Films with (0001) faces: calculated mean nearest-neighbour distance and surface energy

Using PBE as implemented in ABINIT 10.8.3, we computed the mean nearest-neighbour distance and surface energy of 6 films with (0001) faces. The table below summarizes these values.

```
crystal,crystal structure,film,mean nearest-neighbour distance (Å),surface energy (J/m²)
LiAg2(0001),P-3m1,6.8 Å,2.7330,0.57
Al(0001),hcp,4.7 Å,2.8548,0.76
Ti(0001),hcp,11.6 Å,2.7820,1.94
Ru(0001),hcp,10.7 Å,2.6104,2.61
Ag(0001),P6_3/mmc,11.9 Å,2.9217,0.71
K3P(0001),P6_3/mmc,10.1 Å,3.3643,0.21
```

The mean nearest-neighbour distance and the surface energy largely run against each other, so a larger mean nearest-neighbour distance mostly comes with a lower surface energy. An exception is Al(0001): its mean nearest-neighbour distance is larger than that of LiAg2(0001) (2.8548 Å against 2.7330 Å), yet its surface energy is higher (0.76 J/m² against 0.57 J/m²).